## Density and volume per atom for a set of crystals that contain thallium

The table below gives the calculated density and volume per atom of 10 crystals that contain thallium, obtained with PBE in the unnamed plane-wave code. Unlike the other columns, the mean atomic mass comes straight from the formula rather than from the calculations.

```
crystal          structure  density (g/cm³)  mean atomic mass (u)  volume per atom (Å³)
LiTlF3    cubic perovskite              7.6                  53.7                  11.8
Tl3MoSb2              R-3m              8.4                 158.8                  31.3
Nb3Tl                Pm-3n             10.5                 120.8                  19.1
ZnTlO2              P4/mmm              8.8                  75.4                  14.3
Tl2Sn2H5            P6/mmm              7.1                  72.4                  16.8
MgTl2O2              P-3m1              8.1                  93.0                  19.0
Tl3Cu           Cu3Au type             10.7                 169.2                  26.2
AlTlP             P6_3/mmc              6.7                  87.4                  21.6
TlCo2             fluorite             10.0                 107.4                  17.8
TaTlH4              P4/mmm              9.3                  64.9                  11.5
```

- Crystals with a higher mean atomic mass tend to have a larger volume per atom as well.
- One exception is TlCo2, whose mean atomic mass of 107.4 u is higher than the 87.4 u of AlTlP, whilst its volume per atom, 17.8 Å³, is smaller than 21.6 Å³.
- The largest volume per atom belongs to Tl3MoSb2 (31.3 Å³), the smallest volume per atom to TaTlH4 (11.5 Å³).